Crystals that contain chromium: net spin moments per atom

For 7 crystals that contain chromium, we calculated the net spin moments per atom with LDA (VWN), using FLEUR MaX-R8.1. The results are collected in the table below. The geometries used here come from an earlier relaxation with r2SCAN. The mean atomic mass is not a result of the calculations. It follows directly from the formula.

| crystal | net moment per atom (μB) | mean atomic mass (u) |
|---|---|---|
| CrCo2Ge (Heusler) | 1.0 | 60.62 |
| MgCr2S4 (spinel) | 0.9 | 36.65 |
| Cr2HgS4 (spinel) | 0.8 | 61.83 |
| CaCrO2 (P4/mmm) | 0.7 | 31.02 |
| Nb2CrCN2 (P-3m1) | 0.4 | 46.31 |
| Zr4CrC2N3 (I4/mmm) | 0.3 | 48.29 |
| HfNb2CrC4 (R3m) | 0.2 | 58.04 |

- The mean atomic mass does not follow the net spin moment per atom in any clear way in this set.
- The 3 crystals that contain carbon have a mean net spin moment per atom of 0.3 μB, the others one of 0.8 μB.
- The largest net spin moment per atom belongs to CrCo2Ge, at 1.0 μB. The smallest belongs to HfNb2CrC4, at 0.2 μB.